# Table of calculated mean nearest-neighbour distance and surface energy for films that contain antimony

The following table contains 12 films that contain antimony. For each, the mean nearest-neighbour distance and surface energy were computed with MACE-MPA-0+D3(BJ) in MACE 0.3.16.

| crystal | crystal structure | film | mean nearest-neighbour distance (Å) | surface energy (J/m²) |
|---|---|---|---|---|
| In5Sb2AsP2(11-20) | R3m | 6.5 Å | 2.62 | 0.61 |
| GaSb(10-10) | wurtzite | 3.8 Å | 2.65 | 0.55 |
| Al2Ga3Sb5(100) | I-4m2 | 8.8 Å | 2.64 | 0.67 |
| Al3GaSbAs3(010) | Cm | 4.1 Å | 2.46 | 0.76 |
| GaInSb2(11-20) | R3m | 6.8 Å | 2.69 | 0.59 |
| AlSb(110) | zinc blende | 8.7 Å | 2.65 | 0.72 |
| GaAlSb2(11-20) | R3m | 8.8 Å | 2.64 | 0.69 |
| Ga2InSbAs2(11-20) | P3m1 | 4.3 Å | 2.50 | 0.60 |
| PbSbS2Br(100) | C2/m | 6.8 Å | 2.65 | 0.43 |
| Al3Sb2As(11-20) | P3m1 | 10.6 Å | 2.53 | 0.73 |
| BiSbO4(010) | Cmmm | 14.9 Å | 2.06 | 0.56 |
| Ga3B2SbAs4(11-20) | R3m | 5.8 Å | 2.24 | 0.53 |

For the crystals listed, the mean nearest-neighbour distance gives no reliable indication of the surface energy. The mean surface energy is 0.71 J/m² for the 5 crystals that contain aluminium and 0.55 J/m² for all other crystals in the table.